## Crystals that contain silicon: transverse speed of sound, elastic constant C11 and elastic constant C44

The table below lists the transverse speed of sound, elastic constant C11 and elastic constant C44 of 18 crystals that contain silicon, calculated at the MACE-MPA-0 level with MACE.

| crystal | structure | transverse speed of sound (km/s) | C11 (GPa) | C44 (GPa) |
|---|---|---|---|---|
| MgSiAs2 | P3m1 | 1.910 | 51.86 | 12.7 |
| NaCdSi | P4/nmm | 1.951 | 53.64 | 15.6 |
| Pd6SiGe2 | P-6 | 2.060 | 201.50 | 71.8 |
| Mn3Si | P6_3/mmc | 2.080 | 200.34 | 29.2 |
| HfTaSiC | R3m | 2.282 | 290.32 | 50.6 |
| Pd2Si | antifluorite | 2.287 | 203.81 | 41.3 |
| Si2Ge3Sn | I-4m2 | 2.486 | 106.83 | 33.8 |
| Si3Ge5C2 | R3m | 2.752 | 128.12 | 29.6 |
| RbGaSiO4 | P6_3 | 3.109 | 98.09 | 30.6 |
| ScAgSi | P-62m | 3.344 | 172.03 | 76.7 |
| NbRuSi | half-Heusler | 3.519 | 336.49 | 97.5 |
| Zr2TiSiO8 | I-4m2 | 4.012 | 332.65 | 53.7 |
| BaSiO3 | cubic perovskite | 4.020 | 226.01 | 199.1 |
| Si3GeC2 | I-4m2 | 4.175 | 243.74 | 69.6 |
| TaVWSi6 | I4mm | 4.211 | 346.83 | 147.8 |
| SiO2 | P4_12_12 | 4.333 | 55.40 | 71.3 |
| ZrSiO | P4/nmm | 4.453 | 333.49 | 107.7 |
| TiSi2 | P6_222 | 5.293 | 290.30 | 109.3 |

There is a general tendency for the transverse speed of sound to be higher where the elastic constant C44 is higher. Compare Pd6SiGe2 with RbGaSiO4: elastic constant C44 71.8 GPa against 30.6 GPa, transverse speed of sound 2.060 km/s against 3.109 km/s. Here the higher elastic constant C44 comes with a lower transverse speed of sound, contrary to the tendency.

The comparison of HfTaSiC with Si3Ge5C2 also runs counter to the pattern. The elastic constant C44 is higher for HfTaSiC (50.6 GPa against 29.6 GPa), whereas the transverse speed of sound of HfTaSiC is lower (2.282 km/s against 2.752 km/s). The elastic constant C44 hardly differs between Pd6SiGe2 and SiO2 (71.8 GPa, 71.3 GPa), whereas the transverse speed of sound does (2.060 km/s, 4.333 km/s). At the top of the range for elastic constant C44 is BaSiO3, with 199.1 GPa. At the bottom is MgSiAs2, with 12.7 GPa.